Exercise on point defects in crystals that contain gold: defect formation energy, density of states near the Fermi level and maximum shift of a host atom

The table below lists the defect formation energy, density of states near the Fermi level and maximum shift of a host atom of 8 point defects in crystals that contain gold, all calculated with PBEsol in the unnamed code.

| crystal | crystal structure | defect | defect formation energy (eV) | DOS within 0.4 eV of the Fermi level (states/eV per atom) | max. shift of a host atom (Å) |
|---|---|---|---|---|---|
| CaAu5 | F-43m | O interstitial, cell of 25 atoms | −0.3 | 0.270 | 0.54 |
| AuPt7 | Fm-3m | Au vacancy, cell of 31 atoms | 0.5 | 1.248 | 0.08 |
| CoAuSi2 | Pmn2_1 | Si-on-Au antisite, cell of 32 atoms | 0.5 | 0.397 | 0.34 |
| AuSn2 | Pbca | Sn-on-Au antisite, cell of 24 atoms | 0.6 | 0.377 | 0.38 |
| CaAu2Ge2 | I4/mmm | H interstitial, cell of 26 atoms | 0.6 | 0.305 | 0.34 |
| CoAu5Sn6 | P-3m1 | Au vacancy (site 3 of 3), cell of 35 atoms | 1.0 | 0.461 | 0.14 |
| AuO | C2/c | Au vacancy (next to 4 O), cell of 31 atoms | 1.1 | 0.305 | 0.53 |
| SrAuSi3 | I4mm | Si vacancy (5-fold site), +0.75% biaxial strain in the (001) plane, cell of 24 atoms | 1.6 | 0.302 | 0.36 |

Crystals with a higher density of states near the Fermi level mostly have a smaller maximum shift of a host atom, although this is a tendency rather than a strict rule. The Sn-on-Au antisite in AuSn2 and the H interstitial in CaAu2Ge2 go against this. The density of states near the Fermi level is higher for the Sn-on-Au antisite in AuSn2 (0.377 states/eV per atom) than for the H interstitial in CaAu2Ge2 (0.305 states/eV per atom), whereas the maximum shift of a host atom of the Sn-on-Au antisite in AuSn2, 0.38 Å, is larger than that of the H interstitial in CaAu2Ge2, 0.34 Å. The maximum shift of a host atom ranges from 0.08 Å for the Au vacancy in AuPt7 to 0.54 Å for the O interstitial in CaAu5. We treat the defects as neutral, and the defect energies are given for exchange of atoms with the pure elements.